Results on electron affinity and minimum direct gap for films with (100) faces

The table below lists the electron affinity and minimum direct gap of 19 films with (100) faces, as calculated with revPBE in GPAW 26.7.0. The structures used here were relaxed beforehand with PBE.

\begin{tabular}{lrrrr}
\hline
crystal & crystal structure & film & electron affinity (eV) & minimum direct gap (eV) \\
\hline
YClO(100) & P4/nmm & 9.8 Å & 1.575 & 4.620 \\
HfO2(100) & P4\_2/nmc & 5.4 Å & 2.013 & 2.599 \\
ZrO2(100) & P4\_2/nmc & 9.1 Å & 2.022 & 3.072 \\
Mg3ZnO4(100) & I4/mmm & 10.7 Å & 2.240 & 2.872 \\
Al2O3(100) & C2/m & 17.4 Å & 2.374 & 4.532 \\
Li3AgBrCl3(100) & I4mm & 12.9 Å & 2.974 & 3.413 \\
MgSiO3(100) & C2/m & 18.8 Å & 3.063 & 4.674 \\
Al4GaAs2P3(100) & Imm2 & 4.0 Å & 3.566 & 2.180 \\
Ga3As2P(100) & Imm2 & 8.0 Å & 3.709 & 1.424 \\
Pb5Te2Se3(100) & C2/m & 6.5 Å & 3.849 & 0.586 \\
Al4Ga2Sb3As3(100) & – & 8 Å, Sb at the surface & 3.929 & 0.958 \\
Ta2O5(100) & Pmmn & 9.7 Å & 3.934 & 2.186 \\
Al2GaAs3(100) & – & 8 Å, As at the surface & 3.991 & 1.610 \\
GaPSe4(100) & I-4 & 9.0 Å & 4.154 & 1.431 \\
ZnGeN2(100) & Pna2\_1 & 8.3 Å & 4.311 & 1.197 \\
AlGa2P2N(100) & Imm2 & 5.5 Å & 4.595 & 0.467 \\
Hg5Te3Se2(100) & C2 & 15.4 Å & 4.746 & 0.518 \\
TiO2(100) & Pbcn & 6.9 Å & 5.114 & 2.570 \\
GeO2(100) & rutile & 20.1 Å & 6.537 & 1.543 \\
\hline
\end{tabular}

The table shows a tendency for the minimum direct gap to decrease as the electron affinity increases, though not without exceptions. One departure from the trend concerns TiO2(100) and Pb5Te2Se3(100). With an electron affinity of 5.114 eV, TiO2(100) lies above Pb5Te2Se3(100) at 3.849 eV, but its minimum direct gap, 2.570 eV, is larger than that of Pb5Te2Se3(100), 0.586 eV. Among all entries, the minimum direct gap is largest for MgSiO3(100), with 4.674 eV, and smallest for AlGa2P2N(100), with 0.467 eV.